**Crystals of space group P-3m1: densities of states near the Fermi level**

For 15 crystals of space group P-3m1 I calculated densities of states near the Fermi level with LDA. The runs were done in SIESTA 5.4.2, and the results are in the table. All calculations use structures relaxed previously with rev-vdW-DF2. The mean atomic mass is not a calculated result. It follows directly from the formula.

| crystal | DOS within 0.2 eV of the Fermi level (states/eV per atom) | mean atomic mass (u) |
|---|---|---|
| Ga2Pb2Te5 | 0.399 | 132 |
| Tl2PbC2 | 0.692 | 128 |
| Tl2HgC2 | 0.545 | 127 |
| HfPt2Se6 | 0.115 | 116 |
| ReSnSe4 | 0.514 | 103 |
| Ti2Ge2Te5 | 0.728 | 98 |
| CrPtSe4 | 0.385 | 94 |
| HfMo2Se6 | 0.383 | 94 |
| VPtSe4 | 0.462 | 94 |
| TiPtSe4 | 0.297 | 93 |
| MgTl2C2 | 0.406 | 91 |
| Hg2Sb2O5 | 0.187 | 81 |
| ZrVSe2S2 | 0.351 | 61 |
| Fe2Ge2O5 | 0.646 | 37 |
| Mn2Ge2O5 | 0.481 | 37 |

The highest density of states near the Fermi level in the table belongs to Ti2Ge2Te5 (0.728 states/eV per atom), the lowest to HfPt2Se6 (0.115 states/eV per atom). In this set, mean atomic mass does not follow density of states near the Fermi level in any clear way. Ga2Pb2Te5 and MgTl2C2 have nearly the same density of states near the Fermi level (0.399 states/eV per atom and 0.406 states/eV per atom) but clearly different mean atomic mass (132 u and 91 u).